Crystals of space group P1 that contain arsenic: lattice parameter a, density and formation energy

Below are 14 crystals of space group P1 that contain arsenic. For each one, the table gives lattice parameter a, density and formation energy. The values come from PET-OMat-S+D3(BJ) calculations in UPET.

\begin{tabular}{lrrr}
\hline
crystal & a (Å) & density (g/cm³) & formation energy (eV/atom) \\
\hline
In12BiSb2As3P6 & 8.6558 & 5.387 & -0.0915 \\
Ga5Sb3AsP & 5.9014 & 5.313 & -0.1709 \\
Ga7Sb3As3P & 7.1432 & 5.295 & -0.1981 \\
Ga12BiSb2As3P6 & 8.0548 & 5.088 & -0.2211 \\
Ga5Sb2AsP2 & 5.7634 & 5.078 & -0.2274 \\
Cd2GeSnAsP3 & 5.8546 & 4.962 & -0.0620 \\
AlGa2SbAs2 & 7.1408 & 4.891 & -0.2272 \\
Ga5SbAsP3 & 5.6228 & 4.777 & -0.2956 \\
Al5Ga3Sb7As & 7.4569 & 4.673 & -0.0925 \\
Cd4AsPCl2 & 8.1416 & 4.599 & -0.4320 \\
Al3Ga2InAs6 & 7.0344 & 4.584 & -0.3217 \\
Al5GaSb2As4 & 7.1398 & 4.179 & -0.2620 \\
ZnCdAsPS6 & 6.1258 & 3.725 & -0.4046 \\
Al12BiSb2As3P6 & 8.0450 & 3.565 & -0.3287 \\
\hline
\end{tabular}

The lattice parameter a ranges from 5.6228 Å for Ga5SbAsP3 to 8.6558 Å for In12BiSb2As3P6. Knowing the lattice parameter a of a crystal here does not help to guess its density. In the series Al12BiSb2As3P6 8.0450 Å, Ga12BiSb2As3P6 8.0548 Å, In12BiSb2As3P6 8.6558 Å, one element moves down its group. The lattice parameter a rises steadily.